The table below covers 9 crystals of space group P-43m and gives the Poisson's ratio and formation energy of each. PBE calculations in GPAW supply every value.

| crystal | Poisson's ratio | formation energy (eV/atom) |
|---|---|---|
| Mg4TeSe3 | 0.34 | -1.15 |
| NbCu3S4 | 0.24 | -0.63 |
| Al3InP4 | 0.27 | -0.53 |
| Cd4Te3Se | 0.34 | -0.50 |
| Li4ZnCd3As4 | 0.23 | -0.49 |
| NaSrIn3P4 | 0.37 | -0.32 |
| Hg4Te3S | 0.36 | -0.18 |
| Ge3As4 | 0.25 | 0.00 |
| Si5Ge3 | 0.21 | 0.03 |

The Poisson's ratio varies without any clear dependence on the formation energy. The Poisson's ratio ranges from 0.21 for Si5Ge3 to 0.37 for NaSrIn3P4. The 3 crystals that contain tellurium have a mean Poisson's ratio of 0.35. The others average 0.26.